### Properties of films that contain tantalum: ionisation energy, mean nearest-neighbour distance and minimum direct gap

Using VASP 6.6.1, the ionisation energy, mean nearest-neighbour distance and minimum direct gap of 11 films that contain tantalum were calculated with PBEsol. The results are tabulated below.

```
crystal           crystal structure                    film  ionisation energy (eV)  mean nearest-neighbour distance (Å)  minimum direct gap (eV)
TaAgS3(001)                    Pnma                   6.1 Å                   5.649                                2.351                      0.4
Ta3In3Te4O8(001)                  –  8 Å, Te at the surface                   4.754                                2.136                      0.7
TaNO(001)                    P2_1/c                   7.7 Å                   6.959                                1.954                      1.8
TaInO4(001)                    P2/c                   7.8 Å                   6.618                                1.936                      2.6
MgTa2O6(001)               P4_2/mnm                  13.8 Å                   7.467                                1.928                      2.6
TaAlO4(001)                    P2/c                   4.9 Å                   6.807                                1.833                      2.7
Li2TaNbO6(11-20)                R-3                  10.3 Å                   7.035                                1.891                      3.1
LaTaO4(010)                  Cmc2_1                  14.7 Å                   6.315                                2.020                      3.3
BaTa2O6(100)                   Pbam                   9.1 Å                   5.861                                1.998                      3.4
LuTaO4(010)                    P2/c                   5.4 Å                   7.771                                1.937                      4.6
ScTaO4(100)                   I-4m2                   3.9 Å                   7.361                                1.933                      4.6
```

Where the mean nearest-neighbour distance is larger, the ionisation energy is usually lower. One exception is given by LuTaO4(010) and TaAlO4(001), with values of mean nearest-neighbour distance of 1.937 Å and 1.833 Å and values of ionisation energy of 7.771 eV and 6.807 eV. Here the crystal with the larger mean nearest-neighbour distance, LuTaO4(010), has the higher ionisation energy. Of the listed crystals, LuTaO4(010) has the highest ionisation energy, at 7.771 eV, and Ta3In3Te4O8(001) the lowest, at 4.754 eV.